**On the density of states near the Fermi level and maximum atomic spin moment of point defects in crystals that contain vanadium**

The table below lists the density of states near the Fermi level and maximum atomic spin moment of 11 point defects in crystals that contain vanadium. All values were calculated with PBE using SIESTA. The structures used here had previously been relaxed with PBEsol.

```
crystal,crystal structure,defect,DOS within 0.4 eV of the Fermi level (states/eV per atom),max. spin moment of an atom (μB)
VGe3,Pm-3n,"H interstitial, cell of 33 atoms",0.59,1.586
ScV4N5,P4/mmm,"N vacancy (4-fold site), cell of 29 atoms",0.55,0.121
V2Al3As3,R32,16.7% Mg,0.55,1.445
ZrVAl6,P4/mmm,"Zr vacancy, cell of 31 atoms",0.53,1.690
VO2,P4_2/mnm,"O interstitial, cell of 25 atoms",0.47,1.138
V6O7F5,Amm2,"C interstitial, cell of 37 atoms",0.47,2.018
VTl2CS,P-6m2,"N-doped, cell of 35 atoms",0.45,1.197
NbV2WO8,Cmm2,"V vacancy (site 1 of 2), cell of 23 atoms",0.36,1.469
VMnO4,Cmmm,12.5% Ti,0.35,2.687
Ti3VO8,C2/m,"V-on-Ti antisite (site 1 of 2), cell of 36 atoms",0.32,1.037
VSi5C6,P-4m2,10% Sb,0.24,0.656
```

At one end of the range lies VMnO4 with 12.5% Ti, with a maximum atomic spin moment of 2.687 μB, and at the other end lies the N vacancy in ScV4N5, with a maximum atomic spin moment of 0.121 μB. When the entries are compared, no systematic connection is found between the maximum atomic spin moment and the density of states near the Fermi level.